The table below covers 15 crystals of space group P6_3/mcm and gives the formation energy and volume per atom of each. LDA calculations in VASP supply every value.

```
crystal    formation energy (eV/atom)  volume per atom (Å³)
Ta3PbS6                       -1.2117                  20.8
Ta3SnS6                       -1.1945                  20.2
Zr5Si3                        -0.8842                  18.5
Hf5Si3                        -0.8073                  17.6
Hf3Nb2Ga3                     -0.5054                  17.5
Hf3Ta2Ga3                     -0.4781                  17.5
Hf3Ga3Mo2                     -0.4669                  16.7
Nb5P6                         -0.7537                  16.2
Nb5Si3                        -0.6258                  15.7
Ta3MnS6                       -1.2410                  15.7
Ti5Si3                        -0.8352                  14.7
Y2Si3O9                       -3.4767                  13.0
In2Si3O9                      -2.6473                  12.1
Nb5C6                         -0.1182                  11.6
Nb5N6                         -1.5470                  10.7
```

The volume per atom and the formation energy show no clear relation in this table. The volume per atom follows no steady trend as one element moves down its group: Ti5Si3 14.7 Å³, Zr5Si3 18.5 Å³, Hf5Si3 17.6 Å³. Averaged over the 3 crystals that contain sulfur, the volume per atom comes to 18.9 Å³. The other crystals give a mean of 15.2 Å³. The volume per atom ranges from 10.7 Å³ for Nb5N6 to 20.8 Å³ for Ta3PbS6. As a rule, LDA slightly underestimates volumes, so the densities it gives are slightly too high.